A table of density, formation energy and mean nearest-neighbour distance for crystals of three elements

Here are 17 crystals of three elements, each with its density, formation energy and mean nearest-neighbour distance as calculated with PW91 in Quantum ESPRESSO.

```
crystal      structure  density (g/cm³)  formation energy (eV/atom)  mean nearest-neighbour distance (Å)
Ti4C3N           Pm-3m              5.0                     -1.1717                               2.1545
NbMoN2           P-3m1              8.6                     -0.7556                               2.1981
Hf4C3N           Pm-3m             12.8                     -1.2692                               2.3122
YScN2           P4/mmm              5.1                     -1.7982                               2.3586
GaInP2            P3m1              4.3                     -0.2986                               2.4366
LiRh2Si2        P4/mbm              6.5                     -0.7390                               2.5091
LaIrSi3           I4mm              7.5                     -0.8345                               2.5514
Al2Ru3Si         P-3m1              8.1                     -0.6764                               2.5522
TiTaSi2           Pmmm              7.7                     -0.3578                               2.5979
W2Si3Ge           Amm2             10.3                     -0.1697                               2.6271
Y2PN            P4/mmm              4.9                     -1.4114                               2.6627
Cs2WCl6          Fm-3m              3.8                     -1.4494                               2.6895
MgCuSn    half-Heusler              5.6                     -0.1970                               2.7025
Ta2Si3Ge          Amm2              9.4                     -0.2892                               2.7121
GaInSb2           P3m1              5.4                     -0.1161                               2.7398
LiMgSn    half-Heusler              3.7                     -0.1232                               2.7852
La2PN           P4/mmm              5.7                     -1.2089                               2.8635
```

By density, Hf4C3N comes out on top with 12.8 g/cm³ and LiMgSn at the bottom with 3.7 g/cm³. The mean nearest-neighbour distance does not follow the density in any clear way.